Distance to the site's neighbours and density of states near the Fermi level of lead-doped crystals that contain nitrogen

I ran 12 lead-doped crystals that contain nitrogen through the unnamed plane-wave code at the PBE level. The table gives their distance to the site's neighbours and density of states near the Fermi level.

\begin{tabular}{lrrrr}
\hline
crystal & crystal structure & defect & mean distance to neighbours (Å) & DOS within 0.4 eV of the Fermi level (states/eV per atom) \\
\hline
HfTi4N5 & R-3m & Pb-doped, cell of 40 atoms & 2.40 & 0.401 \\
ZrTiInN & P-6m2 & Pb-doped, cell of 32 atoms & 3.11 & 0.555 \\
HfTiN2 & Pmmn & Pb-doped, cell of 32 atoms & 2.42 & 0.357 \\
ZrHfN2 & P-1 & Pb-doped, cell of 32 atoms & 2.49 & 0.299 \\
Al2In6AsN7 & Cm & Pb-doped, cell of 32 atoms & 2.33 & 0.118 \\
HfTi5N6 & C2/m & Pb-doped, cell of 36 atoms & 2.37 & 0.419 \\
Zr3TiN4 & P4/mmm & Pb-doped, +0.75\% biaxial strain in the (001) plane, cell of 32 atoms & 2.45 & 0.389 \\
Zr7HfN8 & C2/m & Pb-doped, cell of 32 atoms & 2.49 & 0.330 \\
TaWMoN3 & R3 & Pb-doped, +0.75\% biaxial strain in the (0001) plane, cell of 24 atoms & 2.46 & 0.437 \\
ZrTi2N3 & I4/mmm & Pb-doped, cell of 30 atoms & 2.42 & 0.388 \\
ZrHfCN & R3m & Pb-doped, cell of 28 atoms & 2.51 & 0.247 \\
Ti5SnN6 & C2/m & Pb-doped, cell of 24 atoms & 2.67 & 0.392 \\
\hline
\end{tabular}

The density of states near the Fermi level ranges from 0.118 states/eV per atom for Pb-doped Al2In6AsN7 to 0.555 states/eV per atom for Pb-doped ZrTiInN. Sorting by distance to the site's neighbours doesn't put the densities of states near the Fermi level in any clear order. I split the table. The 7 crystals that contain titanium average 0.414 states/eV per atom in density of states near the Fermi level. The remaining ones average 0.286 states/eV per atom.